## Crystals of two elements: Fermi velocity and density of states near the Fermi level

We ran PBEsol calculations in FLEUR for 9 crystals of two elements. The table shows the resulting Fermi velocity and density of states near the Fermi level. The crystal structures were relaxed beforehand with another method, r2SCAN. The column with mean atomic mass is not a result of the calculations. It follows directly from the formula.

<table>
<tr><th>crystal</th><th>structure</th><th>mean atomic mass (u)</th><th>mean Fermi velocity (×10⁵ m/s)</th><th>DOS within 0.2 eV of the Fermi level (states/eV per atom)</th></tr>
<tr><td>FeO</td><td>rock salt</td><td>36</td><td>3.2</td><td>0.6</td></tr>
<tr><td>CoSi</td><td>C2/m</td><td>44</td><td>2.3</td><td>0.4</td></tr>
<tr><td>V2In</td><td>I4/mmm</td><td>72</td><td>3.4</td><td>0.7</td></tr>
<tr><td>SiSn</td><td>rock salt</td><td>73</td><td>12.8</td><td>0.5</td></tr>
<tr><td>VRu3</td><td>Cu3Au type</td><td>89</td><td>4.4</td><td>1.2</td></tr>
<tr><td>TaCu</td><td>R-3m</td><td>122</td><td>5.2</td><td>0.8</td></tr>
<tr><td>RuW</td><td>P4/nmm</td><td>142</td><td>4.0</td><td>1.1</td></tr>
<tr><td>AgPt</td><td>P4/nmm</td><td>151</td><td>4.0</td><td>0.9</td></tr>
<tr><td>Ta3W</td><td>Fm-3m</td><td>182</td><td>6.3</td><td>1.0</td></tr>
</table>

The density of states near the Fermi level is highest for VRu3 (1.2 states/eV per atom) and lowest for CoSi (0.4 states/eV per atom). Compare the mean atomic mass and density of states near the Fermi level columns. Mostly, where the mean atomic mass is higher, the density of states near the Fermi level is higher too. Not all crystals follow it. AgPt has a higher mean atomic mass than VRu3, 151 u versus 89 u. Its density of states near the Fermi level, however, is lower: 0.9 states/eV per atom versus 1.2 states/eV per atom.